**Product of resistivity and mean free path and bulk modulus: results for crystals that contain magnesium**

This table holds product of resistivity and mean free path and bulk modulus for 7 crystals that contain magnesium. The calculations used PBEsol as implemented in the unnamed code.

\begin{tabular}{lrrr}
\hline
crystal & structure & resistivity × mean free path (×10⁻¹⁶ Ω m²) & bulk modulus (GPa) \\
\hline
Mg2InN & R-3m & 17.96 & 65.33 \\
Ca3MgO & Pm-3m & 17.34 & 43.77 \\
LaMg & CsCl type & 14.30 & 36.63 \\
MgAuSn & P6\_3mc & 13.53 & 65.94 \\
MgZr2Ti & P4/mmm & 13.43 & 78.00 \\
Mg2Ni3N & R-3m & 12.43 & 143.49 \\
MgZn2Cu & P4/mmm & 9.86 & 80.55 \\
\hline
\end{tabular}

In most cases, the crystal with the higher bulk modulus has the smaller product of resistivity and mean free path. The trend fails for Mg2InN and LaMg. Mg2InN has the higher bulk modulus of the two, 65.33 GPa against 36.63 GPa. Still, its product of resistivity and mean free path is larger, at 17.96 ×10⁻¹⁶ Ω m² against 14.30 ×10⁻¹⁶ Ω m².

The highest bulk modulus is found for Mg2Ni3N (143.49 GPa), the lowest bulk modulus for LaMg (36.63 GPa). With 65.33 GPa and 65.94 GPa, Mg2InN and MgAuSn are nearly equal in bulk modulus. Their product of resistivity and mean free path is not: 17.96 ×10⁻¹⁶ Ω m² versus 13.53 ×10⁻¹⁶ Ω m².